### Maximum gap near the Fermi level and defect formation energy of selenium vacancies in crystals that contain selenium

14 selenium vacancies in crystals that contain selenium, maximum gap near the Fermi level and defect formation energy. All values calculated with PBE in the unnamed code.

```
crystal,crystal structure,defect,max. gap near the Fermi level (eV),defect formation energy (eV)
SrSe,rock salt,"Se vacancy, cell of 31 atoms",1.777,4.58
MgCdSe2,R3m,"Se vacancy (next to 3 Cd and 1 Mg), cell of 27 atoms",1.653,2.76
Zn4SeS3,Amm2,"Se vacancy, cell of 47 atoms",1.648,3.13
Li2Se,antifluorite,"Se vacancy, cell of 47 atoms",1.578,4.51
MgZnSeS,P3m1,"Se vacancy (next to 1 Mg and 3 Zn), cell of 47 atoms",1.329,3.57
Mg4TeSe3,R3m,"Se vacancy (site 2 of 3), −3% biaxial strain in the (0001) plane, cell of 31 atoms",1.274,4.03
NaLaSeO,R3m,"Se vacancy, cell of 27 atoms",1.255,3.52
AlGaAg2Se4,I-4,"Se vacancy, cell of 39 atoms",1.005,2.65
Cd6TeSe2S3,Cm,"Se vacancy (site 1 of 2), cell of 35 atoms",0.986,2.31
Cd2TeSe,P-4m2,"Se vacancy, cell of 31 atoms",0.965,2.50
As2Se3,–,"Se vacancy (site 1 of 3), sheet, cell of 29 atoms",0.949,0.76
Cd3Te2Se,P3m1,"Se vacancy, cell of 23 atoms",0.866,2.51
GaCuSeS,Cc,"Se vacancy, +0.75% biaxial strain in the (001) plane, cell of 31 atoms",0.572,2.28
Bi2Se2O,–,"Se vacancy (4-fold site), sheet, cell of 19 atoms",0.503,1.03
```

The highest defect formation energy belongs to the Se vacancy in SrSe, at 4.58 eV. The lowest belongs to the Se vacancy in As2Se3, at 0.76 eV. Crystals with a higher defect formation energy mostly have a larger maximum gap near the Fermi level as well. Compare the Se vacancy in Mg4TeSe3 and the Se vacancy in MgCdSe2: defect formation energy 4.03 eV against 2.76 eV, maximum gap near the Fermi level 1.274 eV against 1.653 eV. Here the higher defect formation energy comes with a maximum gap near the Fermi level that is smaller. The energies given are for neutral defects, with the pure elements as the source and sink of exchanged atoms.